## Results for crystals of two elements: shear modulus, refractive index, elastic constant C44 and elastic constant C12

Calculated values of shear modulus, refractive index, elastic constant C44 and elastic constant C12 for 7 crystals of two elements are given below. All runs used PBEsol in VASP 6.6.1.

```
crystal	shear modulus (GPa)	long-wavelength refractive index	C44 (GPa)	C12 (GPa)
MgSe (rock salt)	45	2.58	43.1	34
BeTe (zinc blende)	41	2.75	50.2	40
Li3Sb (Fm-3m)	28	3.17	50.5	27
Hf3N4 (I-43d)	23	2.56	47.2	131
CsF (CsCl type)	11	1.65	3.3	6
K2Se (antifluorite)	9	1.83	8.1	11
AgCl (rock salt)	8	2.34	4.6	47
```

A higher elastic constant C44 tended to go with a higher refractive index in this table. One case ran the other way: Hf3N4, with the higher elastic constant C44 (47.2 GPa against 43.1 GPa for MgSe), had a refractive index of 2.56, lower than the 2.58 of MgSe. The refractive index was highest for Li3Sb (3.17) and lowest for CsF (1.65).